**Calculated mean nearest-neighbour distance, formation energy and density for crystals of space group I4_1/amd**

The mean nearest-neighbour distance, formation energy and density shown for these 11 crystals of space group I4_1/amd come from SevenNet-l3i5+D3(BJ) calculations run in SevenNet 0.13.0. The mean atomic mass is derived from the formula alone.

<table>
<tr><th>crystal</th><th>mean nearest-neighbour distance (Å)</th><th>mean atomic mass (u)</th><th>formation energy (eV/atom)</th><th>density (g/cm³)</th></tr>
<tr><td>NaBiS2</td><td>2.8062</td><td>74</td><td>-0.87</td><td>5.402</td></tr>
<tr><td>H2O</td><td>0.9917</td><td>6</td><td>-1.03</td><td>1.621</td></tr>
<tr><td>NaAlS2</td><td>2.3615</td><td>29</td><td>-1.20</td><td>2.698</td></tr>
<tr><td>GeO2</td><td>1.8909</td><td>35</td><td>-1.62</td><td>5.429</td></tr>
<tr><td>LiScSe2</td><td>2.6765</td><td>52</td><td>-1.64</td><td>4.434</td></tr>
<tr><td>NaLaS2</td><td>2.8662</td><td>57</td><td>-1.98</td><td>3.833</td></tr>
<tr><td>ScAsO4</td><td>1.7852</td><td>31</td><td>-2.29</td><td>4.323</td></tr>
<tr><td>ZrGeO4</td><td>1.8227</td><td>38</td><td>-2.56</td><td>5.250</td></tr>
<tr><td>ScPO4</td><td>1.6484</td><td>23</td><td>-2.97</td><td>3.666</td></tr>
<tr><td>LiErO2</td><td>2.2166</td><td>52</td><td>-3.06</td><td>7.017</td></tr>
<tr><td>ZrSiO4</td><td>1.7203</td><td>31</td><td>-3.16</td><td>4.551</td></tr>
</table>

At 2.8662 Å, the mean nearest-neighbour distance of NaLaS2 is the largest in the table. That of H2O, at 0.9917 Å, is the smallest. A larger mean nearest-neighbour distance mostly goes with a higher mean atomic mass. One exception is NaAlS2. It has a larger mean nearest-neighbour distance than ZrGeO4, 2.3615 Å against 1.8227 Å, but a lower mean atomic mass, 29 u against 38 u.